# Table of formation energy, volume per atom and effective electron mass for crystals of space group P3m1

We calculate the formation energy, volume per atom and effective electron mass of 9 crystals of space group P3m1. We use PBE and run the calculations in VASP. The table below shows the results.

| crystal | formation energy (eV/atom) | volume per atom (Å³) | electron mass (mₑ) |
|---|---|---|---|
| Al4SbAs2P | -0.3904 | 24.38 | 0.17 |
| ZnSn2SeS2 | -0.4240 | 31.70 | 0.80 |
| YAl2BN4 | -0.8611 | 11.21 | 0.37 |
| Al2Ga3InN6 | -0.6271 | 12.06 | 0.19 |
| LaY2AlO6 | -3.1031 | 13.33 | 0.58 |
| CsAu3AsCl | -0.3926 | 33.26 | 0.20 |
| Zn3Te2Se | -0.5227 | 27.53 | 0.08 |
| Zn5HgS6 | -0.6687 | 21.21 | 0.14 |
| Zn3HgS4 | -0.6029 | 21.76 | 0.12 |

The volume per atom ranges from 11.21 Å³ for YAl2BN4 to 33.26 Å³ for CsAu3AsCl. The table shows a trend. The volume per atom is usually larger in crystals whose formation energy is higher. An exception is Al4SbAs2P against ZnSn2SeS2: Al4SbAs2P has the higher formation energy of the two (-0.3904 eV/atom against -0.4240 eV/atom), yet its volume per atom of 24.38 Å³ is smaller than that of ZnSn2SeS2 (31.70 Å³). A similar formation energy does not mean a similar volume per atom. Al4SbAs2P has -0.3904 eV/atom and CsAu3AsCl has -0.3926 eV/atom, but the volume per atom is 24.38 Å³ for Al4SbAs2P and 33.26 Å³ for CsAu3AsCl.